**Computed formation energy and minimum direct gap for a set of crystals that contain calcium**

Calculations with r2SCAN in GPAW 26.7.0 yielded the formation energy and minimum direct gap of 9 crystals that contain calcium, which are listed below.

| crystal | structure | formation energy (eV/atom) | minimum direct gap (eV) |
|---|---|---|---|
| Ca2GaCuSe4 | I-42m | -1.20 | 1.25 |
| SrCaHfSnO6 | F-43m | -2.99 | 4.70 |
| CaLaAgTeO6 | F-43m | -1.94 | 0.64 |
| BaCaZr2O6 | Cmcm | -3.55 | 4.02 |
| CaCd2P2 | P-3m1 | -0.72 | 1.31 |
| CaTiO3 | Cmcm | -3.41 | 2.58 |
| CsCa4AsO3 | P-6m2 | -2.07 | 2.23 |
| CaZn2Sb2 | P-3m1 | -0.56 | 0.15 |
| Ca6Sb3Br2Cl | P31m | -1.66 | 1.89 |

- The highest formation energy in the table is that of CaZn2Sb2, at -0.56 eV/atom, whereas BaCaZr2O6, at -3.55 eV/atom, has the lowest.
- For most of the crystals, a larger minimum direct gap goes together with a lower formation energy.
- One departure from the trend involves CaCd2P2 and CaLaAgTeO6: CaCd2P2 has the larger minimum direct gap of the two (1.31 eV versus 0.64 eV) but the higher formation energy (-0.72 eV/atom versus -1.94 eV/atom).
- Averaged over the 5 crystals that contain oxygen, the formation energy is -2.79 eV/atom, and over the others -1.03 eV/atom.